For 9 crystals of space group Cm we tabulate the densities of states near the Fermi level. These are computed results, obtained with SCAN using VASP 6.6.1. We take the structures as relaxed with PBE, a separate method from the one behind the tabulated values. The mean atomic mass in the table is not a calculated result. It follows directly from the chemical formula. A word of caution: calculations like these cannot establish that every crystal listed can be made, and some exist only on paper.

```
crystal	DOS within 0.2 eV of the Fermi level (states/eV per atom)	mean atomic mass (u)
Bi4P3Cl3	0.25	104
TaWCN	0.09	98
TaNbCN	0.51	75
Mn2BiSbO6	0.13	54
Ti2BiSbO6	0.22	52
Al3Co2Ag	0.46	51
VCrH	0.52	35
Si5GeC4	0.11	26
NaMn2HO5	0.23	24
```

Across the table, the mean atomic mass does not follow the density of states near the Fermi level in any clear way. Compare TaNbCN and VCrH: their densities of states near the Fermi level are almost equal, at 0.51 states/eV per atom and 0.52 states/eV per atom, whereas their mean atomic masses differ markedly, at 75 u and 35 u.